For 12 crystals of space group Cm, the shear modulus and maximum zone-centre phonon frequency without LO shift were calculated with SevenNet-0 using SevenNet 0.13.0, and the results are collected in the following table. Of the quantities in the table, the mean atomic mass is the one that follows from the formula rather than from a calculation. It should be kept in mind that such calculations say nothing about whether each of these crystals can be made. Some are known only on paper.

```
crystal,mean atomic mass (u),shear modulus (GPa),"max. phonon at Γ, no LO shift (cm⁻¹)"
YAlGa2O6,35.1,42,713.28
MgCu3O4,34.9,17,512.46
Ga4InSb4P,91.2,17,298.11
ZnIn4GeN6,56.8,54,603.11
YScIn2N4,52.4,76,542.26
HfSiN2O,50.1,59,960.49
ZnIn4SiN6,53.1,56,727.09
Al2NiCu,44.1,31,320.68
Ta5CrSi3C3,89.8,63,624.83
Al4GaB3Sb8,74.0,17,495.59
Au2HgSiTe3S,129.7,4,469.61
ZnIn4SnN6,60.6,52,561.81
```

Among all entries, the highest maximum zone-centre phonon frequency without LO shift is found for HfSiN2O and the lowest maximum zone-centre phonon frequency without LO shift for Ga4InSb4P, with values of 960.49 cm⁻¹ and 298.11 cm⁻¹ respectively. The maximum zone-centre phonon frequency without LO shift and the shear modulus broadly rise together. Where the maximum zone-centre phonon frequency without LO shift is higher, the shear modulus is usually higher too. The trend does not hold for every pair. For YAlGa2O6 the maximum zone-centre phonon frequency without LO shift is 713.28 cm⁻¹, higher than the 542.26 cm⁻¹ of YScIn2N4, but the shear modulus of YAlGa2O6 is 42 GPa, which is lower than the 76 GPa found for YScIn2N4.